Below are minimum direct gap and effective hole mass of 6 crystals that contain titanium. The values come from PW91 calculations run in Quantum ESPRESSO. Structures were relaxed beforehand with PBE. Unlike the other columns, mean atomic mass is fixed by the formula.

\begin{tabular}{lrrrr}
\hline
crystal & structure & minimum direct gap (eV) & hole mass (mₑ) & mean atomic mass (u) \\
\hline
Hf3TiO8 & I-42m & 3.524 & 1.66 & 59.28 \\
Zr2HfTiO8 & Cm & 3.025 & 3.50 & 44.73 \\
TiO2 & Pbcn & 2.640 & 1.53 & 26.62 \\
TiSn3O8 & I-42m & 1.781 & 2.11 & 44.33 \\
TiGeO4 & Pmmm & 1.318 & 1.79 & 30.75 \\
TiSiC2 & P6\_3mc & 1.025 & 0.59 & 24.99 \\
\hline
\end{tabular}

Minimum direct gap is largest for Hf3TiO8, at 3.524 eV, and smallest for TiSiC2, at 1.025 eV. As a rule, the mean atomic mass is higher in crystals whose minimum direct gap is larger. TiO2 and TiSn3O8 break the pattern. Minimum direct gap: 2.640 eV for TiO2, 1.781 eV for TiSn3O8. Mean atomic mass: 26.62 u for TiO2, 44.33 u for TiSn3O8, so the mean atomic mass of TiO2 is lower.